## Calculated band gaps for crystals that contain potassium

The table below lists the band gaps of 9 crystals that contain potassium, calculated with PBEsol in ABINIT. The structures were not relaxed in these runs. They had been relaxed earlier with PBE. The mean atomic mass was not a result of the calculations. It followed from the chemical formula.

```
crystal     structure  band gap (eV)  mean atomic mass (u)
KHF2           I4/mcm            6.8                  19.5
KNbO3             R3m            2.4                  36.0
K2Zn3P2Br2       Ima2            2.1                  55.1
KAuS5            Ibam            1.7                  56.6
K2BaSi4          Ima2            1.1                  46.8
K4AgAuSb2        C2/m            1.0                  88.1
KAuTe5           Ibam            0.4                 124.9
KW3             Fm-3m            0.0                 147.7
K3W             Fm-3m            0.0                  75.3
```

As a rule, where the mean atomic mass was higher, the band gap was smaller. The trend did not hold for KAuTe5 compared with K3W. Although KAuTe5 had the higher mean atomic mass (124.9 u versus 75.3 u), its band gap (0.4 eV) was larger than that of K3W (0.0 eV).

Measured band gaps were usually larger than those obtained with PBEsol.